Listed in the table are the net spin moment per atom and mean nearest-neighbour distance of 9 crystals that contain copper, computed with r2SCAN using the unnamed code.

| crystal | net moment per atom (μB) | mean nearest-neighbour distance (Å) |
|---|---|---|
| MnCuAgSnSe4 (I-4) | 0.62 | 2.4760 |
| GaCoCuRu (P4mm) | 0.55 | 2.4949 |
| GdY3Cu2O8 (Amm2) | 0.50 | 2.1081 |
| Co3NiCu8Ag4 (P3m1) | 0.43 | 2.5410 |
| FeCu3Se2S2 (P-42m) | 0.38 | 2.3082 |
| Cu2SnO4 (spinel) | 0.29 | 2.0148 |
| CuWO4 (P2/c) | 0.17 | 1.8585 |
| GaInCuO4 (R3m) | 0.14 | 1.9603 |
| Ba2CuP2O8 (C2/m) | 0.08 | 1.7375 |

The mean nearest-neighbour distance is largest for Co3NiCu8Ag4 (2.5410 Å) and smallest for Ba2CuP2O8 (1.7375 Å). The net spin moment per atom follows the mean nearest-neighbour distance fairly well here. In most pairs of crystals, the one with the larger mean nearest-neighbour distance also has the larger net spin moment per atom. One exception is worth pointing out: Co3NiCu8Ag4 has a larger mean nearest-neighbour distance than MnCuAgSnSe4 (2.5410 Å against 2.4760 Å), but its net spin moment per atom is smaller, 0.43 μB compared with 0.62 μB.